Here we look at 7 crystals that contain chlorine. Their minimum direct gaps were calculated with PBE0@PBE in GPAW 26.7.0 and are given in the table. The geometries were not relaxed in this step, but earlier with PBE. The column with the mean atomic mass needs no calculation, since the formula fixes it.

```
crystal       structure  minimum direct gap (eV)  mean atomic mass (u)
Na6BrCl5           Cmmm                     6.81                  32.9
CsAgAuCl3          Ama2                     4.23                  90.7
Cs2NaLaCl6        Fm-3m                     7.28                  64.0
Cs2InBiBrCl5       I4mm                     2.56                  84.7
GaHgS2Cl           P2/m                     2.37                  74.0
Li5AuCl6             R3                     4.74                  37.0
Rb3BrCl2          P-3m1                     6.54                  67.9
```

The mean atomic mass and the minimum direct gap mostly move in opposite directions here. Not every pair fits. CsAgAuCl3 has a mean atomic mass of 90.7 u and GaHgS2Cl one of 74.0 u, so the mean atomic mass of CsAgAuCl3 is higher, but the minimum direct gap of CsAgAuCl3 is larger: 4.23 eV, compared with 2.37 eV for GaHgS2Cl. The minimum direct gap spans from 2.37 eV for GaHgS2Cl to 7.28 eV for Cs2NaLaCl6.